**Computed effective electron mass and minimum direct gap for crystals of three elements**

The values in the table below are the effective electron mass and minimum direct gap of 10 crystals of three elements, calculated with rSCAN using GPAW. For the structures, I took the ones previously relaxed with rev-vdW-DF2.

| crystal | electron mass (mₑ) | minimum direct gap (eV) |
|---|---|---|
| MoTeSe (P-6m2) | 0.701 | 0.56 |
| SiSnC2 (P-6m2) | 0.331 | 0.83 |
| W3MoTe8 (P-6m2) | 0.478 | 0.94 |
| WMoTe4 (P-6m2) | 0.481 | 0.96 |
| Ge3SnSe4 (Pm) | 0.228 | 1.02 |
| Ge4Se3S (Pm) | 0.252 | 1.18 |
| Ge3SnS4 (Pm) | 0.255 | 1.39 |
| Ge3I4Br2 (P-3m1) | 0.503 | 1.48 |
| B6PN5 (R32) | 0.691 | 2.28 |
| AlSbO3 (P4mm) | 0.342 | 2.34 |

Between the effective electron mass and the minimum direct gap I can see no clear relation in this table. Although the effective electron mass of MoTeSe (0.701 mₑ) is close to that of B6PN5 (0.691 mₑ), the two crystals are quite far apart in minimum direct gap, with 0.56 eV against 2.28 eV.